The table below lists the calculated work function and mean nearest-neighbour distance of 9 films with (0001) faces that contain gold. All values were obtained with PBE in VASP 6.6.1.

```json
[
  {"crystal": "Cu5Au2(0001)", "crystal structure": "–", "film": "15 Å, Au at the surface", "work function (eV)": 4.98, "mean nearest-neighbour distance (Å)": 2.56},
  {"crystal": "Cu3Ag3Au2(0001)", "crystal structure": "–", "film": "10 Å, Cu at the surface", "work function (eV)": 4.70, "mean nearest-neighbour distance (Å)": 2.71},
  {"crystal": "Cu2AgAu(0001)", "crystal structure": "–", "film": "7 Å, Cu at the surface", "work function (eV)": 4.77, "mean nearest-neighbour distance (Å)": 2.72},
  {"crystal": "Mg3Au(0001)", "crystal structure": "P-3c1", "film": "12.9 Å", "work function (eV)": 3.32, "mean nearest-neighbour distance (Å)": 2.78},
  {"crystal": "Mg7In2Au3(0001)", "crystal structure": "–", "film": "13 Å, In at the surface", "work function (eV)": 4.13, "mean nearest-neighbour distance (Å)": 2.80},
  {"crystal": "AgAuPt2(0001)", "crystal structure": "–", "film": "7 Å, Pt at the surface", "work function (eV)": 5.74, "mean nearest-neighbour distance (Å)": 2.86},
  {"crystal": "Au(0001)", "crystal structure": "hcp", "film": "17.1 Å", "work function (eV)": 5.19, "mean nearest-neighbour distance (Å)": 2.92},
  {"crystal": "In2AgAu(0001)", "crystal structure": "–", "film": "7 Å, In at the surface", "work function (eV)": 3.95, "mean nearest-neighbour distance (Å)": 2.92},
  {"crystal": "Mg6CdAu(0001)", "crystal structure": "–", "film": "10 Å, Au at the surface", "work function (eV)": 3.86, "mean nearest-neighbour distance (Å)": 2.97}
]
```

Within this table, the work function and the mean nearest-neighbour distance show no clear relation to each other. The mean nearest-neighbour distance ranges from 2.56 Å for Cu5Au2(0001) up to 2.97 Å for Mg6CdAu(0001).